Lattice parameter a and density of crystals with the rock-salt structure

Using PET-OMat-S+D3(BJ) in UPET 0.3.1, we obtained the lattice parameter a and density of 8 crystals with the rock-salt structure. The table shows them. Unlike the other columns, the mean atomic mass needs no calculation. The formula gives it.

\begin{tabular}{lrrr}
\hline
crystal & a (Å) & mean atomic mass (u) & density (g/cm³) \\
\hline
BaTe & 6.9951 & 132 & 5.1 \\
RbBr & 6.8901 & 83 & 3.4 \\
KBr & 6.5697 & 60 & 2.8 \\
ZnS & 5.0309 & 49 & 5.1 \\
YN & 4.8651 & 51 & 5.9 \\
LuN & 4.7133 & 94 & 12.0 \\
NaF & 4.6226 & 21 & 2.8 \\
AlN & 4.0274 & 20 & 4.2 \\
\hline
\end{tabular}

The lattice parameter a ranges from 4.0274 Å for AlN to 6.9951 Å for BaTe. In most cases, a larger lattice parameter a goes with a higher mean atomic mass. Compare KBr with LuN. The lattice parameter a of KBr is larger, at 6.5697 Å against 4.7133 Å. But its mean atomic mass is lower, at 60 u against 94 u. For the 3 crystals that contain nitrogen, the lattice parameter a averages 4.5353 Å. The remaining crystals average 6.0217 Å. LuN and NaF nearly match in lattice parameter a: 4.7133 Å against 4.6226 Å. In mean atomic mass they do not: 94 u against 21 u.